I ran PBEsol calculations in VASP for 10 crystals of space group P6/mmm that contain oxygen, and the table gives their formation energy, band gap and mean nearest-neighbour distance.

```json
[
  {"crystal": "WMoO6", "formation energy (eV/atom)": -2.071, "band gap (eV)": 0.231, "mean nearest-neighbour distance (Å)": 1.8996},
  {"crystal": "SrW6O18", "formation energy (eV/atom)": -2.318, "band gap (eV)": 0.000, "mean nearest-neighbour distance (Å)": 1.9371},
  {"crystal": "Gd2O3", "formation energy (eV/atom)": -3.365, "band gap (eV)": 1.546, "mean nearest-neighbour distance (Å)": 2.3156},
  {"crystal": "MoO3", "formation energy (eV/atom)": -1.954, "band gap (eV)": 0.000, "mean nearest-neighbour distance (Å)": 1.8961},
  {"crystal": "CaW6O18", "formation energy (eV/atom)": -2.287, "band gap (eV)": 0.000, "mean nearest-neighbour distance (Å)": 1.9340},
  {"crystal": "WS2O", "formation energy (eV/atom)": -0.774, "band gap (eV)": 0.000, "mean nearest-neighbour distance (Å)": 2.1173},
  {"crystal": "KBi4IO6", "formation energy (eV/atom)": -1.165, "band gap (eV)": 1.962, "mean nearest-neighbour distance (Å)": 2.3533},
  {"crystal": "MoSeO6", "formation energy (eV/atom)": -1.055, "band gap (eV)": 0.000, "mean nearest-neighbour distance (Å)": 1.8461},
  {"crystal": "La2O3", "formation energy (eV/atom)": -3.272, "band gap (eV)": 1.385, "mean nearest-neighbour distance (Å)": 2.4390},
  {"crystal": "KAl4IO6", "formation energy (eV/atom)": -2.280, "band gap (eV)": 1.598, "mean nearest-neighbour distance (Å)": 1.9995}
]
```

The band gap and the mean nearest-neighbour distance tend to move together in this set: crystals with a larger band gap usually have a larger mean nearest-neighbour distance. The tendency does not hold for WMoO6 and WS2O. With 0.231 eV against 0.000 eV, WMoO6 has the larger band gap, but its mean nearest-neighbour distance, 1.8996 Å, is smaller than that of WS2O, 2.1173 Å. Averaged over the 4 crystals that contain tungsten, the band gap is 0.058 eV. For the rest it is 1.082 eV.